We look at 8 crystals of three elements. Their volume per atom and density were calculated with PET-OMAD-S. The code was UPET 0.3.1.

```
crystal,structure,volume per atom (Å³),density (g/cm³)
Al4As3N,Pm-3m,15.92,4.52
Ga2AsN,Pmn2_1,16.18,5.86
LiCdAg2,Heusler,16.90,8.23
GeSnC,P3m1,17.93,6.28
IrSbS,P2_13,18.23,10.51
Ca2As5P,Cm,21.77,4.63
Cd5Se2S3,I-4m2,26.05,5.20
BaPb3Se4,Pm-3m,30.30,7.36
```

- Knowing the density of a crystal here does not help to guess its volume per atom.
- Rule: density = mean atomic mass / volume per atom. Take the mass in u and the volume in Å³. The factor 1.6605 then gives g/cm³.
- Consider the 3 crystals that contain arsenic. On average their density is 5.00 g/cm³. The remaining crystals average 7.52 g/cm³.
- IrSbS has the highest density, at 10.51 g/cm³. Al4As3N has the lowest, at 4.52 g/cm³.